Calculations with r2SCAN, carried out in the unnamed code, provide the maximum atomic spin moment and density of states near the Fermi level of the 9 point defects in crystals that contain arsenic listed in the table below. The calculations were performed on crystal structures that had first been relaxed with PBEsol.

| crystal | crystal structure | defect | max. spin moment of an atom (μB) | DOS within 0.4 eV of the Fermi level (states/eV per atom) |
|---|---|---|---|---|
| LiMnAs | P4/nmm | C interstitial, cell of 25 atoms | 3.78 | 0.077 |
| V3As2Se3 | P-62m | Te-doped, cell of 24 atoms | 1.46 | 0.480 |
| CeAs | rock salt | Ce vacancy, cell of 31 atoms | 0.76 | 0.904 |
| EuCd2As2 | P-3m1 | Ba-doped, cell of 30 atoms | 6.85 | 0.279 |
| TiAs | NiAs type | Fe-doped, −0.8% biaxial strain in the (0001) plane, cell of 36 atoms | 2.80 | 0.690 |
| SrFe2As2 | I4/mmm | As vacancy, cell of 24 atoms | 2.57 | 0.741 |
| In5As3N2 | R3m | Fe-doped, cell of 30 atoms | 3.48 | 0.180 |
| Ba2Mn3As2O2 | I-4m2 | Te-doped, cell of 36 atoms | 3.71 | 0.276 |
| BaFe2As2 | I4/mmm | Ga-doped, cell of 25 atoms | 2.38 | 0.705 |

In most cases, a larger maximum atomic spin moment is accompanied by a lower density of states near the Fermi level. Compared with Fe-doped In5As3N2, Ba-doped EuCd2As2 has the larger maximum atomic spin moment (6.85 μB against 3.48 μB) and nevertheless the higher density of states near the Fermi level (0.279 states/eV per atom against 0.180 states/eV per atom), contrary to the tendency. The maximum atomic spin moment ranges from 0.76 μB for the Ce vacancy in CeAs to 6.85 μB for Ba-doped EuCd2As2.